Calculated substitution energy and distance to the site's neighbours: lead-doped crystals that contain indium

The table below collects the substitution energy and distance to the site's neighbours for 9 lead-doped crystals that contain indium, computed with SevenNet-l3i5 in SevenNet 0.13.0.

```json
[
  {"crystal": "In", "crystal structure": "I-43m", "defect": "Pb-doped, cell of 29 atoms", "substitution energy (eV)": 0.1, "mean distance to neighbours (Å)": 3.683},
  {"crystal": "GaInTe2", "crystal structure": "I4/mcm", "defect": "Pb-doped, cell of 32 atoms", "substitution energy (eV)": 0.0, "mean distance to neighbours (Å)": 3.559},
  {"crystal": "AlInTe3", "crystal structure": "R-3", "defect": "Pb-doped, cell of 30 atoms", "substitution energy (eV)": 0.5, "mean distance to neighbours (Å)": 3.169},
  {"crystal": "InAgSe2", "crystal structure": "I-42d", "defect": "Pb-doped, cell of 32 atoms", "substitution energy (eV)": -0.2, "mean distance to neighbours (Å)": 2.959},
  {"crystal": "GaInCuAgSe4", "crystal structure": "I-4", "defect": "Pb-doped, cell of 32 atoms", "substitution energy (eV)": 0.3, "mean distance to neighbours (Å)": 2.926},
  {"crystal": "AlIn5As6", "crystal structure": "Cm", "defect": "Pb-doped, cell of 24 atoms", "substitution energy (eV)": 0.8, "mean distance to neighbours (Å)": 2.778},
  {"crystal": "InP", "crystal structure": "wurtzite", "defect": "Pb-doped, cell of 36 atoms", "substitution energy (eV)": 0.9, "mean distance to neighbours (Å)": 2.689},
  {"crystal": "GaIn2P3", "crystal structure": "P3m1", "defect": "Pb-doped, cell of 24 atoms", "substitution energy (eV)": 1.0, "mean distance to neighbours (Å)": 2.660},
  {"crystal": "GaInP2", "crystal structure": "Pmn2_1", "defect": "Pb-doped, −2.25% biaxial strain in the (001) plane, cell of 32 atoms", "substitution energy (eV)": 1.6, "mean distance to neighbours (Å)": 2.643}
]
```

There's a trend here: go to a larger distance to the site's neighbours and the substitution energy tends to be lower. One exception is Pb-doped In against Pb-doped InAgSe2: Pb-doped In has the larger distance to the site's neighbours (3.683 Å against 2.959 Å), yet its substitution energy is higher, 0.1 eV against -0.2 eV.

Averaging the substitution energy over the 3 crystals that contain phosphorus gives 1.2 eV. Over the others it gives 0.2 eV. Nothing in the table has a substitution energy above that of Pb-doped GaInP2, 1.6 eV, or below that of Pb-doped InAgSe2, -0.2 eV.

Here we treat the defects as neutral, and the energies assume atoms are exchanged with the pure elements.